**The elastic constant C44, mean nearest-neighbour distance and elastic constant C11 of crystals of space group R-3m**

Below are calculated values of the elastic constant C44, mean nearest-neighbour distance and elastic constant C11 for 8 crystals of space group R-3m. The method is PET-OMAD-S, and the program is UPET.

| crystal | C44 (GPa) | mean nearest-neighbour distance (Å) | C11 (GPa) |
|---|---|---|---|
| LiHF2 | 10.01 | 1.36 | 70.13 |
| BaTiF6 | 16.78 | 1.98 | 92.36 |
| Hf2AsC | 122.62 | 2.42 | 291.80 |
| MgCu3 | 39.76 | 2.55 | 155.20 |
| CuSbS2 | 24.73 | 2.57 | 110.19 |
| Ru3W | 16.19 | 2.63 | 459.58 |
| Pd5Pt3 | 41.95 | 2.75 | 321.97 |
| TaW3 | 97.87 | 2.77 | 398.86 |

As a tendency, the mean nearest-neighbour distance is larger in crystals whose elastic constant C11 is higher. This does not hold for every pair. Compare Hf2AsC with CuSbS2. The elastic constant C11 is higher for Hf2AsC (291.80 GPa) than for CuSbS2 (110.19 GPa). Still, the mean nearest-neighbour distance of Hf2AsC is smaller, at 2.42 Å against 2.57 Å. The mean nearest-neighbour distance of TaW3 is 2.77 Å, the largest in the table. The mean nearest-neighbour distance of LiHF2 is 1.36 Å, the smallest.